## Table of maximum atomic spin moments for crystals of space group Cmmm

Below are calculated values of maximum atomic spin moments for 9 crystals of space group Cmmm. The calculations used r2SCAN in VASP 6.6.1. PBE+U was used for the preceding structure relaxation. The mean atomic mass is not a calculated result. It follows from the formula.

\begin{tabular}{lrr}
\hline
crystal & max. spin moment of an atom (μB) & mean atomic mass (u) \\
\hline
Rb2YV5O15 & 0.0 & 32.81 \\
NaV2F7 & 1.9 & 25.79 \\
La4CoAgO8 & 2.0 & 60.75 \\
Sr4CrIrO8 & 2.5 & 51.62 \\
CoIr3O6 & 2.6 & 73.16 \\
Li5CoOF5 & 2.6 & 17.05 \\
Ba4CoMoO8 & 2.7 & 59.44 \\
Co5HgF12 & 2.8 & 40.18 \\
K4MgFe3F12 & 3.7 & 28.81 \\
\hline
\end{tabular}

The maximum atomic spin moment ranges from 0.0 μB for Rb2YV5O15 to 3.7 μB for K4MgFe3F12. Knowing the maximum atomic spin moment of a crystal in this table says little about its mean atomic mass.